**Calculation of bulk modulus, volume per atom and density for crystals that contain lutetium**

Listed below are the bulk modulus, volume per atom and density of 12 crystals that contain lutetium. All values were calculated at the PBE level, with the unnamed code used throughout.

\begin{tabular}{lrrr}
\hline
crystal & bulk modulus (GPa) & volume per atom (Å³) & density (g/cm³) \\
\hline
LuHg (CsCl type) & 70.6 & 24.40 & 12.8 \\
Lu3ScAu4Sn4 (P-43m) & 85.5 & 24.22 & 10.5 \\
Lu2YN3 (Immm) & 165.3 & 13.92 & 9.6 \\
LuSe (rock salt) & 83.4 & 22.40 & 9.4 \\
LuSc3Au4Sn4 (P-43m) & 88.1 & 23.42 & 9.3 \\
Lu2SeS (P4/mmm) & 92.1 & 20.98 & 9.1 \\
LuIn3 (Cu3Au type) & 54.2 & 24.51 & 8.8 \\
Lu3ZrS4 (Pm-3m) & 107.7 & 19.11 & 8.1 \\
LuMnCoSi2 (I-4m2) & 139.0 & 14.75 & 7.8 \\
LuScTaNbO8 (P2) & 156.6 & 12.33 & 7.0 \\
LuNbGe2O8 (I-4m2) & 181.0 & 12.04 & 6.2 \\
LuNbSiGeO8 (I-4m2) & 190.9 & 11.58 & 5.9 \\
\hline
\end{tabular}

The extremes of the volume per atom are given by LuIn3 with 24.51 Å³ at the upper end and by LuNbSiGeO8 with 11.58 Å³ at the lower end. The volume per atom and the bulk modulus are found to change in opposite directions in most cases. Not every pair fits. For Lu3ScAu4Sn4 the volume per atom is 24.22 Å³ and the bulk modulus is 85.5 GPa. For LuSe they are 22.40 Å³ and 83.4 GPa. The bulk modulus of Lu3ScAu4Sn4 is higher, although its volume per atom is larger. The mean volume per atom is 11.98 Å³ for the 3 crystals that contain niobium and 20.86 Å³ for those that do not.

Such calculations leave open whether all of these crystals can be produced, and some of them exist only on paper.